Results for density, Young's modulus and mean nearest-neighbour distance of crystals of space group R3

The density, Young's modulus and mean nearest-neighbour distance of 6 crystals of space group R3 have been calculated with EAM, using LAMMPS. The results are collected in the following table. The mean atomic mass in the table is not a result of the calculations but follows from the formula.

| crystal | density (g/cm³) | mean atomic mass (u) | Young's modulus (GPa) | mean nearest-neighbour distance (Å) |
|---|---|---|---|---|
| Co3Ni3Pd | 9.34 | 66 | 163.2 | 2.504 |
| Fe3PdPt3 | 15.59 | 123 | 152.8 | 2.574 |
| Co3PdPt3 | 15.61 | 124 | 183.1 | 2.593 |
| Ta3Co2WMo3 | 13.36 | 126 | 202.5 | 2.653 |
| Ta3CoW2Mo3 | 14.44 | 140 | 245.9 | 2.688 |
| Ta3W4 | 18.21 | 183 | 291.6 | 2.748 |

For Ta3W4 a Young's modulus of 291.6 GPa was obtained, the highest in the set, and for Fe3PdPt3 one of 152.8 GPa, the lowest. A tendency is seen for the Young's modulus to rise with the mean nearest-neighbour distance: a larger mean nearest-neighbour distance mostly goes with a higher Young's modulus. One exception is given by Fe3PdPt3, whose mean nearest-neighbour distance (2.574 Å) is larger than that of Co3Ni3Pd (2.504 Å) while its Young's modulus (152.8 GPa) is lower than that of Co3Ni3Pd (163.2 GPa). The mean Young's modulus is 166.4 GPa for the 3 crystals that contain palladium and 246.7 GPa for all others.